# Worked example: band gaps of crystals that contain tantalum

Using HSE03 as implemented in the unnamed code, the band gaps were calculated for 9 crystals that contain tantalum. The results are shown below. Before these calculations, the structures were relaxed with a different method, PBEsol. The mean atomic mass is not a result of the calculations. It follows directly from the chemical formula.

```
crystal,structure,mean atomic mass (u),band gap (eV)
Sr4TaRhO8,C2/m,54.5,1.919
TaRuO4,Cmmm,57.7,0.000
LaTaSi2O8,I-4m2,42.0,4.408
ScTaO4,C2/c,48.3,5.131
Ba2TaSnO6,P4/mmm,67.0,0.000
K2TaNbO6,Pm,44.8,3.068
Ta3NbO8,Cm,63.6,0.000
TaAlO4,C2/m,45.3,5.497
TiTa2NbO8,Imm2,52.6,0.000
```

If we order the crystals by mean atomic mass, the band gap mostly falls along the list. A case that runs against it is ScTaO4, whose mean atomic mass of 48.3 u exceeds the 44.8 u of K2TaNbO6, while its band gap of 5.131 eV is larger than the value for K2TaNbO6, 3.068 eV.